Table of distance to the site's neighbours and density of states near the Fermi level for point defects in crystals that contain tin

The distance to the site's neighbours and density of states near the Fermi level in the following table are calculated values. They were obtained with HSEsol in the unnamed code for 7 point defects in crystals that contain tin.

```json
[
  {"crystal": "Ag2HgSnTe2Se2", "crystal structure": "Fmm2", "defect": "Bi-doped, cell of 32 atoms", "mean distance to neighbours (Å)": 2.9019, "DOS within 0.4 eV of the Fermi level (states/eV per atom)": 0.111},
  {"crystal": "Ti5Sn3", "crystal structure": "P6_3/mcm", "defect": "Sb-doped, cell of 32 atoms", "mean distance to neighbours (Å)": 2.8747, "DOS within 0.4 eV of the Fermi level (states/eV per atom)": 0.509},
  {"crystal": "In3Au4Sn3", "crystal structure": "P3m1", "defect": "Ag-doped, cell of 30 atoms", "mean distance to neighbours (Å)": 2.8308, "DOS within 0.4 eV of the Fermi level (states/eV per atom)": 0.312},
  {"crystal": "Cu2AuPd6Sn3", "crystal structure": "Pmmm", "defect": "25% Ga", "mean distance to neighbours (Å)": 2.7977, "DOS within 0.4 eV of the Fermi level (states/eV per atom)": 0.318},
  {"crystal": "CoSn2", "crystal structure": "I4/mcm", "defect": "Fe-doped, cell of 24 atoms", "mean distance to neighbours (Å)": 2.6660, "DOS within 0.4 eV of the Fermi level (states/eV per atom)": 0.302},
  {"crystal": "Sn", "crystal structure": "diamond", "defect": "3.12% Fe", "mean distance to neighbours (Å)": 2.6300, "DOS within 0.4 eV of the Fermi level (states/eV per atom)": 0.131},
  {"crystal": "AuSn", "crystal structure": "NiAs type", "defect": "12.5% Si", "mean distance to neighbours (Å)": 2.6194, "DOS within 0.4 eV of the Fermi level (states/eV per atom)": 0.302}
]
```

With 0.509 states/eV per atom, the density of states near the Fermi level of Sb-doped Ti5Sn3 is the highest in this table. The density of states near the Fermi level of Bi-doped Ag2HgSnTe2Se2, 0.111 states/eV per atom, is the lowest. For these crystals, knowing the distance to the site's neighbours tells you little about the density of states near the Fermi level. Compare Sn with 3.12% Fe and AuSn with 12.5% Si. Their distance to the site's neighbours is almost equal, at 2.6300 Å and 2.6194 Å, while the density of states near the Fermi level is 0.131 states/eV per atom for Sn with 3.12% Fe and 0.302 states/eV per atom for AuSn with 12.5% Si.